Outward shift of the neighbours, maximum shift of a host atom and defect formation energy for point defects in crystals that contain zinc

The outward shift of the neighbours, maximum shift of a host atom and defect formation energy given below for 15 point defects in crystals that contain zinc were obtained from SevenNet-l3i5+D3(BJ) calculations performed with SevenNet 0.13.0.

```
crystal      crystal structure                                                defect  mean outward shift of neighbours (Å)  max. shift of a host atom (Å)  defect formation energy (eV)
ZnIn2S4                    R3m            S vacancy (next to 3 In), cell of 27 atoms                                 −0.44                            0.4                         1.391
Zn6TeSe4S                 P3m1            Se vacancy (site 3 of 4), cell of 35 atoms                                 −0.38                            0.8                         3.816
MgZn6Te2Se5                R3m            Zn vacancy (site 2 of 6), cell of 41 atoms                                 −0.33                            0.3                         1.349
ZnAl2Se4                   I-4                          Zn vacancy, cell of 34 atoms                                 −0.21                            0.2                         2.577
ZnCdTeSe                   R3m                   Zn-on-Te antisite, cell of 28 atoms                                 −0.20                            0.3                         2.427
Zn3CdO4                   P3m1                   Zn-on-Cd antisite, cell of 32 atoms                                 −0.17                            0.2                        −1.072
Zn5CdS6                   P3m1             S vacancy (site 1 of 6), cell of 35 atoms                                 −0.13                            0.8                         4.196
ZnN2O6                    Pa-3                           O vacancy, cell of 35 atoms                                 −0.07                            0.2                         1.309
Rb2CaZnF6               P4/mmm            F vacancy (next to 1 Zn), cell of 29 atoms                                 −0.01                            0.2                         4.918
ZnCd2TeSe2                  Cm  Se vacancy (next to 1 Cd and 3 Zn), cell of 35 atoms                                  0.01                            1.1                         2.915
MgZnCdO3                P2_1/m                   Zn-on-Mg antisite, cell of 24 atoms                                  0.03                            0.1                         2.923
Zn2Al3GaO8                R-3m                          Zn vacancy, cell of 27 atoms                                  0.07                            0.1                         6.410
Mg4ZnO5                   R-3m            Mg vacancy (site 2 of 2), cell of 39 atoms                                  0.11                            0.1                         7.561
ZnO                zinc blende                          Zn vacancy, cell of 31 atoms                                  0.15                            0.2                         5.454
Mg3ZnF8                   Immm             F vacancy (site 1 of 3), cell of 35 atoms                                  0.19                            0.2                         6.704
```

There is a broad tendency for the defect formation energy to increase with the outward shift of the neighbours: entries with a larger outward shift of the neighbours mostly show a higher defect formation energy. The O vacancy in ZnN2O6 and the Se vacancy in Zn6TeSe4S provide a counterexample. The outward shift of the neighbours of the O vacancy in ZnN2O6 is larger (−0.07 Å against −0.38 Å), but the defect formation energy of the O vacancy in ZnN2O6 is lower (1.309 eV against 3.816 eV). The values of defect formation energy span the interval between −1.072 eV, for the Zn-on-Cd antisite in Zn3CdO4, and 7.561 eV, for the Mg vacancy in Mg4ZnO5.

The defect energies correspond to neutral defects, referenced to the pure elements for any atoms added or removed.